Calculations with PBEsol in FLEUR gave the maximum atomic spin moments shown here. The set covers 14 crystals that contain chromium. Structures come from an earlier relaxation with PBE. The column of mean atomic mass needs no calculation. The formula fixes it.

| crystal | structure | max. spin moment of an atom (μB) | mean atomic mass (u) |
|---|---|---|---|
| TaCrO4 | Cmmm | 2.62 | 49.5 |
| NbCrP | Pnma | 1.23 | 58.6 |
| CrAgSeS | R3m | 2.82 | 67.7 |
| ZrCr3N4 | Cmmm | 2.48 | 37.9 |
| MgCr4FeO8 | Imm2 | 3.29 | 29.7 |
| Cr2CuS4 | spinel | 2.64 | 42.3 |
| VCrTe3 | R-3 | 3.14 | 97.1 |
| VCrSe2 | C2/m | 3.30 | 65.2 |
| Cr2FeS4 | spinel | 3.09 | 41.2 |
| TiCrN2 | P6_3/mmc | 1.67 | 32.0 |
| CrNiO2 | P3m1 | 2.85 | 35.7 |
| CrMoC2 | P4/mmm | 1.79 | 43.0 |
| TaNb4CrN6 | P3m1 | 0.54 | 57.4 |
| TiVCrN3 | P3m1 | 2.20 | 32.1 |

The mean atomic mass and the maximum atomic spin moment show no clear relation in this table. Mean maximum atomic spin moment: 1.72 μB for the 4 crystals that contain nitrogen, 2.68 μB for the others. The maximum atomic spin moment is largest for VCrSe2 and smallest for TaNb4CrN6. The two values are 3.30 μB and 0.54 μB.